Calculated density of states near the Fermi level, net spin moment per atom and Fermi velocity for crystals of three elements

We calculated the density of states near the Fermi level, net spin moment per atom and Fermi velocity of 14 crystals of three elements with WC in Quantum ESPRESSO 7.5, and the table collects the results. The structures used here had first been relaxed with PBEsol.

```
crystal,DOS within 0.2 eV of the Fermi level (states/eV per atom),net moment per atom (μB),mean Fermi velocity (×10⁵ m/s)
MnNi2Sb (Heusler),0.55,1.0,4.5
Fe2PdPt (Cmmm),0.64,1.6,4.5
Fe2NiPt (Cmmm),0.61,1.6,4.4
Co2NiCu (P-6m2),0.87,1.0,3.3
FeNiPd2 (P2/m),0.97,1.1,3.0
Co2NiRh (P4/mmm),1.30,1.2,2.8
NiAg2Rh (P4/mmm),1.30,0.3,2.8
FeCoPd2 (Pmmm),0.97,1.4,2.8
Co2NiIr (P4/mmm),1.45,1.0,2.7
Co2NiRu (P4/mmm),1.38,0.8,2.7
FeCo2Ni (P-6m2),1.09,1.6,2.6
FeCoNi (Imm2),1.08,1.6,2.6
Mn2CdCo (F-43m),1.09,1.8,1.6
GaCuO2 (P3m1),0.41,0.0,1.4
```

Sorting the crystals by net spin moment per atom gives no clear pattern in their density of states near the Fermi level. The net spin moment per atom ranges from 0.0 μB for GaCuO2 to 1.8 μB for Mn2CdCo. Of the crystals listed, 6 contain iron. Their mean net spin moment per atom is 1.5 μB, compared with 0.9 μB for the others.